Worked example with films that contain arsenic and their minimum direct gap, electron affinity and surface energy

For this exercise we took 12 films that contain arsenic and calculated their minimum direct gap, electron affinity and surface energy with PBE, using the unnamed plane-wave code. The results are in the table.

```
crystal,crystal structure,film,minimum direct gap (eV),electron affinity (eV),surface energy (J/m²)
GaInBAs3(11-20),P3m1,3.9 Å,1.6,3.8,0.20
In5As4N(11-20),R3m,4.2 Å,1.4,3.8,0.26
GaIn2As2N(100),Imm2,3.9 Å,1.6,3.8,0.27
GaIn2Sb2As(010),Cm,4.5 Å,1.4,3.8,0.32
AlInBiAs(11-20),R3m,15.6 Å,0.2,4.3,0.40
Ga2SbAs(11-20),R3m,6.4 Å,0.5,4.6,0.48
In3AsP2(11-20),P3m1,8.5 Å,1.1,4.1,0.51
AlGaIn3As3N2(010),Cm,5.8 Å,0.6,4.4,0.52
Ga2InAs3(010),Imm2,6.2 Å,1.0,4.7,0.56
Al2GaAs2P(010),Cm,8.0 Å,1.4,4.1,0.71
In5AsN4(100),Imm2,7.3 Å,0.6,4.5,0.82
Al2Ga2AsP3(010),Cm,5.9 Å,0.5,5.0,0.82
```

As a rule, a larger electron affinity went along with a smaller minimum direct gap in this table. The rule was a tendency, and it had exceptions. Not all crystals followed this. Compared with AlInBiAs(11-20), Ga2InAs3(010) had a larger electron affinity, 4.7 eV against 4.3 eV, and still a larger minimum direct gap, 1.0 eV against 0.2 eV. The 9 crystals that contain indium had a mean electron affinity of 4.1 eV. For the other crystals the mean was 4.6 eV.